**Table of volume per atom and density for crystals with the hcp structure**

The table lists the volume per atom and density of 10 crystals with the hcp structure, all calculated with PBE+SOC in the unnamed plane-wave code.

```
crystal  volume per atom (Å³)  density (g/cm³)
Ru                       13.8             12.2
Rh                       14.1             12.1
Ir                       14.6             21.8
Pd                       15.4             11.5
Mo                       16.1              9.9
As                       19.2              6.5
Hf                       22.5             13.2
Bi                       32.6             10.6
Yb                       33.7              8.5
Rb                       91.2              1.6
```

As a rule, though not without exceptions, a higher density goes with a smaller volume per atom in this table. The tendency does not hold for Hf and Pd. The density of Hf is higher (13.2 g/cm³ against 11.5 g/cm³), but its volume per atom is larger (22.5 Å³ against 15.4 Å³). Hf is denser than Pd although its volume per atom is larger. The reason is atomic mass: the atoms of Hf average 178 u, against 106 u for Pd. Density is mean atomic mass over volume per atom, so the heavier atoms outweigh the extra room. The trend also fails for Ir relative to Ru. Although its density is higher (21.8 g/cm³ versus 12.2 g/cm³), Ir has a volume per atom of 14.6 Å³, which is larger than the 13.8 Å³ of Ru. Why is Ir the denser crystal despite its larger volume per atom? Its atoms are heavier on average, 192 u compared with 101 u for Ru. Since density is mean atomic mass divided by volume per atom, this accounts for the difference.